Computed band gaps of crystals that contain zinc

The following band gaps of 8 crystals that contain zinc were calculated with GPAW at the PBE level. Structures used here come from an earlier relaxation with PBEsol. Mean atomic masses are taken from the formulas, not from the calculations.

```
crystal             band gap (eV)  mean atomic mass (u)
Zn3HgS4 (P-43m)             1.375                 65.62
ZnAg2SnS4 (I-42m)           0.214                 66.01
KZnAs (P6_3/mmc)            0.460                 59.80
ZnNiS2 (C2/m)               0.000                 47.05
ZnCr4SnC2 (P-6m2)           0.000                 52.01
Zn3SbP (Pmm2)               0.000                 69.77
Mg3Zn2O5 (Immm)             2.710                 28.37
TiZn3 (Cu3Au type)          0.000                 61.00
```

The band gap and the mean atomic mass show no clear relation in this table.